Calculated density, formation energy and volume per atom of crystals that contain oxygen

The table covers 10 crystals that contain oxygen. Their density, formation energy and volume per atom were obtained from calculations with SevenNet-0+D3(BJ) in SevenNet 0.13.0. Some of the crystals exist only on paper. The calculations do not settle which can be made.

```
crystal      structure  density (g/cm³)  formation energy (eV/atom)  volume per atom (Å³)
GaPO4              I-4            3.077                      -2.170                  14.8
ScAsO4        I4_1/amd            4.331                      -2.335                  11.7
Cs2O              R-3m            4.452                      -1.110                  35.0
BaTeO3          P2_1/m            5.518                      -2.060                  18.8
BaTiO3            Amm2            5.897                      -3.225                  13.1
Sr2CdTeO6         C2/m            6.080                      -2.086                  14.0
ZnCd2O3         Cmc2_1            6.251                      -1.190                  15.0
BaSrTl4O4         P2/m            8.301                      -1.495                  22.1
TaPb2BiO6         Amm2            8.831                      -1.766                  16.9
HgO        zinc blende            9.980                      -0.268                  18.0
```

Across the table, volume per atom and formation energy largely rise together. The trend does not hold for BaTeO3 compared with ZnCd2O3. With a volume per atom of 18.8 Å³ against 15.0 Å³, BaTeO3 still has the lower formation energy, -2.060 eV/atom against -1.190 eV/atom. Likewise, BaSrTl4O4 has a larger volume per atom than HgO (22.1 Å³ vs. 18.0 Å³) but the lower formation energy of the two (-1.495 eV/atom vs. -0.268 eV/atom). HgO marks the upper end of the formation energy range with -0.268 eV/atom, and BaTiO3 the lower end with -3.225 eV/atom. Crystals that contain barium, 3 in total, average -2.260 eV/atom in formation energy. The remaining crystals average -1.561 eV/atom.